The table below lists the density and entropy at 298 K of 6 crystals that contain lead, all calculated with r2SCAN in VASP 6.6.1.

| crystal | density (g/cm³) | entropy at 298 K (J/(K·mol of atoms)) |
|---|---|---|
| CaPb3F8 (Pm-3m) | 6.91 | 32.76 |
| PbF2 (fluorite) | 7.85 | 36.64 |
| Ca3PbF8 (Pm-3m) | 4.59 | 25.64 |
| Si2SnPbO8 (Cmmm) | 6.85 | 15.02 |
| CaPbF4 (P4/mmm) | 5.83 | 29.12 |
| Si3Pb (Fmm2) | 4.71 | 28.91 |

The density and the entropy at 298 K follow each other fairly well. A higher density usually means a higher entropy at 298 K. Compare Si2SnPbO8 with Si3Pb: the density is higher for Si2SnPbO8 (6.85 g/cm³ against 4.71 g/cm³), while the entropy at 298 K is lower (15.02 J/(K·mol of atoms) against 28.91 J/(K·mol of atoms)). The density hardly separates CaPb3F8 from Si2SnPbO8 (6.91 g/cm³ against 6.85 g/cm³), while the entropy at 298 K does, at 32.76 J/(K·mol of atoms) and 15.02 J/(K·mol of atoms).